Crystals that contain bromine: calculated volume per atom, band gap and density

For 8 crystals that contain bromine, the volume per atom, band gap and density given in the table were obtained from vdW-DF-cx calculations performed with SIESTA.

```
crystal           volume per atom (Å³)  band gap (eV)  density (g/cm³)
Mg2AsBr (R3m)                    29.38           0.19            2.874
PdBrCl (R3m)                     21.68           0.00            5.663
ZrBr (R-3m)                      24.32           0.00            5.842
AuBr (P4_2/ncm)                  27.54           1.45            8.348
Ag2BrCl (P4/mmm)                 22.39           0.79            6.139
TiBr3Cl (P2)                     28.11           1.72            3.816
Na2BrF (P4/mmm)                  21.46           4.67            2.803
CdHgPBr (Pmm2)                   29.31           0.92            6.003
```

Comparing the density with the band gap, we find no clear trend in this table. Of all entries, AuBr shows the highest density, 8.348 g/cm³, and Na2BrF the lowest, 2.803 g/cm³.